**Films with (11-20) faces: band gap, ionisation energy and electron affinity**

Calculations with HSE06 in VASP 6.6.1 gave the band gap, ionisation energy and electron affinity of 12 films with (11-20) faces shown in the table. Structure relaxation was carried out with PBEsol prior to the calculations reported here.

| crystal | crystal structure | film | band gap (eV) | ionisation energy (eV) | electron affinity (eV) |
|---|---|---|---|---|---|
| WO3(11-20) | P6/mmm | 12.3 Å | 1.660 | 8.067 | 6.4 |
| AlGaSbP(11-20) | P3m1 | 16.4 Å | 1.096 | 4.937 | 3.8 |
| AlGaPN(11-20) | P3m1 | 7.0 Å | 2.029 | 5.849 | 3.8 |
| ZnCdSeS(11-20) | R3m | 8.1 Å | 2.855 | 6.492 | 3.6 |
| GeSn4Te5(11-20) | R-3m | 4.4 Å | 0.995 | 4.631 | 3.6 |
| GaInAs2(11-20) | P3m1 | 8.3 Å | 1.933 | 5.495 | 3.6 |
| GaAs(11-20) | wurtzite | 4.0 Å | 2.476 | 5.917 | 3.4 |
| Cd2PCl(11-20) | P3m1 | 4.3 Å | 2.806 | 6.122 | 3.3 |
| Mg2TeSe(11-20) | – | 9 Å, Se at the surface | 3.524 | 6.657 | 3.1 |
| Mg4SiGe(11-20) | R-3m | 4.5 Å | 0.900 | 3.972 | 3.1 |
| MgTe(11-20) | – | 9 Å, Te at the surface | 3.515 | 6.493 | 3.0 |
| CsRbSnF6(11-20) | P3m1 | 9.3 Å | 7.338 | 9.833 | 2.5 |

The data show a general tendency for ionisation energy to increase as band gap increases. Cd2PCl(11-20) departs from the tendency relative to WO3(11-20): band gap 2.806 eV against 1.660 eV, ionisation energy 6.122 eV against 8.067 eV. Its ionisation energy is thus lower although its band gap is larger.